Surface energy and work function for films with (11-20) faces

I calculated the surface energy and work function of 13 films with (11-20) faces with PBEsol, using GPAW 26.7.0, and put the results in the table below.

```
crystal          crystal structure    film  surface energy (J/m²)  work function (eV)
ZrNbCN(11-20)                  R3m   9.6 Å                    3.0                3.27
Mg4GaBi(11-20)                R-3m   9.3 Å                    0.6                3.68
Al2In(11-20)             CdI2 type   7.5 Å                    0.6                3.95
PdSb(11-20)              NiAs type   4.1 Å                    0.7                4.29
FeNi(11-20)                   R-3m   6.2 Å                    2.6                4.37
CoCuSi4(11-20)                R-3m   3.9 Å                    1.4                4.61
CoNi(11-20)                WC type   8.6 Å                    2.9                4.62
AuPd2Sn2(11-20)               P3m1   4.4 Å                    0.9                4.63
Sn2SbBr(11-20)               P-6m2   6.4 Å                    0.4                4.67
SiGe2Pb(11-20)                 R3m   6.2 Å                    0.7                4.71
Si2Ge5C(11-20)                P3m1   5.7 Å                    0.6                4.72
FePdSi4(11-20)                R-3m   7.5 Å                    1.6                4.82
NiS(11-20)                     R3m  18.8 Å                    0.8                5.24
```

Of all the entries, ZrNbCN(11-20) comes out with the highest surface energy (3.0 J/m²), while the lowest surface energy belongs to Sn2SbBr(11-20) (0.4 J/m²). The surface energy tells you little about the work function in this table. I don't see a consistent pattern. The mean surface energy is 2.1 J/m² among the 3 crystals that contain nickel, against 1.1 J/m² among those that don't.